For 11 crystals of space group C2/m that contain tellurium, density and volume per atom were calculated with PET-OMat-S using UPET. The results are tabulated below. The mean atomic mass is not a calculated result but follows from the formula.

```
crystal	mean atomic mass (u)	density (g/cm³)	volume per atom (Å³)
Sr2CaTeO6	43.9	5.06	14.42
Sn6Te2Se3S	103.0	5.91	28.97
Nb5Te2S2	87.1	7.43	19.47
Sn6Te3Se2S	107.1	5.99	29.71
Ge6Te3Se2S	84.0	5.70	24.47
Au3BiTe4	163.8	9.67	28.12
CdPb4Te5	157.9	7.70	34.08
Pb6Te3Se2S	151.3	7.82	32.13
Pb7Te2S5	133.3	7.54	29.36
W5Te8	149.2	10.20	24.29
Ge4Te2SeS	82.1	5.62	24.24
```

The largest volume per atom is found for CdPb4Te5 and the smallest volume per atom for Sr2CaTeO6, at 34.08 Å³ and 14.42 Å³. In most cases, the mean atomic mass increases as the volume per atom does. Against this tendency, Sn6Te2Se3S has a larger volume per atom than W5Te8 (28.97 Å³ against 24.29 Å³) and still a lower mean atomic mass (103.0 u against 149.2 u). The series Ge6Te3Se2S 24.47 Å³, Sn6Te3Se2S 29.71 Å³, Pb6Te3Se2S 32.13 Å³ varies one element down a group, and the volume per atom goes up with every step. The 3 crystals that contain lead have a mean volume per atom of 31.86 Å³, the others one of 24.21 Å³.